# Calculated distance to the site's neighbours and change in volume per atom of point defects in crystals that contain sulfur

What follows is a table of 9 point defects in crystals that contain sulfur together with their distance to the site's neighbours and change in volume per atom. The values are not measured but calculated, using PET-OMat-S as implemented in UPET.

| crystal | crystal structure | defect | mean distance to neighbours (Å) | change in volume (%) |
|---|---|---|---|---|
| SnPb3S4 | P4/mmm | 25% I | 3.2030 | 12.599 |
| MgS | P6_3mc | Hg-doped, cell of 32 atoms | 2.5788 | 0.990 |
| InS | Pnnm | 12.5% As | 2.6434 | −0.772 |
| HgS | zinc blende | 6.25% Cl | 2.9330 | 1.488 |
| Zn3SeS2 | P3m1 | I-doped, cell of 48 atoms | 2.7757 | 1.337 |
| Hf2S | P6_3/mmc | Cl-doped, cell of 24 atoms | 2.6882 | 0.055 |
| GaInS3 | R32 | Se-doped, cell of 30 atoms | 2.6897 | 0.938 |
| ZnS | P6_3mc | 6.25% P | 2.2971 | 0.540 |
| Zn2SeS | I-42m | 12.5% P | 2.2999 | 0.513 |

Among these crystals the change in volume per atom is largest for SnPb3S4 with 25% I, at 12.599 %, and smallest for InS with 12.5% As, at −0.772 %. A tendency can be seen between the two properties, in that a larger distance to the site's neighbours usually comes with a larger change in volume per atom.

The tendency does not hold everywhere. Compared with ZnS with 6.25% P, InS with 12.5% As has the larger distance to the site's neighbours (2.6434 Å against 2.2971 Å) but a change in volume per atom that is smaller, −0.772 % against 0.540 %. The comparison of Cl-doped Hf2S with Hg-doped MgS also runs against the trend. With a distance to the site's neighbours of 2.6882 Å, Cl-doped Hf2S exceeds the 2.5788 Å of Hg-doped MgS and thus has the larger distance to the site's neighbours, but its change in volume per atom (0.055 %) is smaller than the value of 0.990 % obtained for Hg-doped MgS.